# Gap between filled and empty levels and maximum shift of a host atom across germanium interstitials in crystals that contain oxygen

The table lists gap between filled and empty levels and maximum shift of a host atom for 6 germanium interstitials in crystals that contain oxygen. All values were calculated with PBEsol in VASP.

```
crystal	crystal structure	defect	gap between filled and empty levels (eV)	max. shift of a host atom (Å)
SiGe2SnO8	C2	Ge interstitial, cell of 25 atoms	2.00	1.868
Mg4SiGeO8	P3m1	Ge interstitial, cell of 29 atoms	1.38	0.354
Mg2TiGeO6	R3	Ge interstitial, cell of 41 atoms	1.49	0.621
Cd4SiGeO8	P2/m	Ge interstitial, cell of 29 atoms	0.09	0.571
In2SiGeO7	Cm	Ge interstitial, cell of 34 atoms	0.92	0.773
SiGe3O8	C2	Ge interstitial, cell of 25 atoms	2.48	1.661
```

The Ge interstitial in SiGe3O8 has the largest gap between filled and empty levels, at 2.48 eV. The Ge interstitial in Cd4SiGeO8 has the smallest, at 0.09 eV. Crystals with a larger maximum shift of a host atom mostly have a larger gap between filled and empty levels as well. The tendency does not hold for the Ge interstitial in SiGe2SnO8 and the Ge interstitial in SiGe3O8. The maximum shift of a host atom is 1.868 Å for the Ge interstitial in SiGe2SnO8 and 1.661 Å for the Ge interstitial in SiGe3O8. The gap between filled and empty levels is 2.00 eV for the Ge interstitial in SiGe2SnO8 and 2.48 eV for the Ge interstitial in SiGe3O8, so smaller for the Ge interstitial in SiGe2SnO8.